**Calculated density of states near the Fermi level and defect formation energy for carbon vacancies**

Using CP2K with PBEsol, we computed the density of states near the Fermi level and defect formation energy of 10 carbon vacancies. The table gives the values.

| crystal | crystal structure | defect | DOS within 0.4 eV of the Fermi level (states/eV per atom) | defect formation energy (eV) |
|---|---|---|---|---|
| TiNbC2 | R-3m | C vacancy, cell of 27 atoms | 0.28 | 0.336 |
| HfTa2NbC4 | P2/m | C vacancy (next to 1 Hf, 2 Nb and 3 Ta), cell of 31 atoms | 0.28 | 0.597 |
| Hf2TaC3 | P-3m1 | C vacancy (next to 3 Hf and 3 Ta), cell of 23 atoms | 0.24 | 1.519 |
| Sr2Sc2As2C | P-6m2 | C vacancy, cell of 27 atoms | 0.51 | -0.493 |
| TiNbCN | I-4m2 | C vacancy (next to 2 Nb and 4 Ti), cell of 31 atoms | 0.40 | 1.270 |
| Nb2CN | P-3m1 | C vacancy, +2% biaxial strain in the (0001) plane, cell of 35 atoms | 0.44 | 1.438 |
| Si3GeC2 | C222 | C vacancy (site 2 of 3), cell of 23 atoms | 0.12 | 0.341 |
| TiSiGeC | P3m1 | C vacancy, cell of 35 atoms | 0.27 | 0.448 |
| TiTaNbC3 | Pm | C vacancy (site 3 of 6), cell of 23 atoms | 0.33 | 0.646 |
| ZrHfC2 | R-3m | C vacancy (next to 6 Zr), cell of 31 atoms | 0.20 | 1.381 |

We found no clear connection between the defect formation energy and the density of states near the Fermi level of these crystals. Of the crystals in the table, the C vacancy in Hf2TaC3 had the highest defect formation energy (1.519 eV) and the C vacancy in Sr2Sc2As2C the lowest defect formation energy (-0.493 eV). Although their defect formation energies were close, 0.336 eV for the C vacancy in TiNbC2 and 0.341 eV for the C vacancy in Si3GeC2, the density of states near the Fermi level differed clearly: 0.28 states/eV per atom against 0.12 states/eV per atom. We considered neutral defects only, with energies given for exchange of atoms with the pure elements.